The values in this table are calculated density, formation energy and mean nearest-neighbour distance for 10 crystals of space group P6/mmm, obtained with PET-OMat-S as implemented in UPET 0.3.1.

```
crystal,density (g/cm³),formation energy (eV/atom),mean nearest-neighbour distance (Å)
ThPd2H2,10.8,-0.53,2.00
LaZn3C2,7.1,0.65,2.43
MgMn6Ge6,7.1,-0.19,2.54
BaHfIr6Si4,13.0,-0.59,2.56
BaScIr6Si4,11.8,-0.67,2.57
ThSi2,7.8,-0.62,2.64
EuCo3Ag2,8.9,0.17,2.67
LaIr5,16.8,-0.28,2.74
LaPt5,16.3,-0.79,2.79
SrAu5,13.5,-0.47,2.92
```

At 2.92 Å, the mean nearest-neighbour distance of SrAu5 is the largest in the table. The smallest is that of ThPd2H2, at 2.00 Å. A larger mean nearest-neighbour distance is, as a rule, accompanied by a higher density. The tendency does not hold for EuCo3Ag2 and BaHfIr6Si4. Although the mean nearest-neighbour distance of EuCo3Ag2, 2.67 Å, is larger than that of BaHfIr6Si4, 2.56 Å, its density of 8.9 g/cm³ is lower than the 13.0 g/cm³ of BaHfIr6Si4. The mean nearest-neighbour distance hardly differs between MgMn6Ge6 (2.54 Å) and BaHfIr6Si4 (2.56 Å), while the density does: 7.1 g/cm³ against 13.0 g/cm³.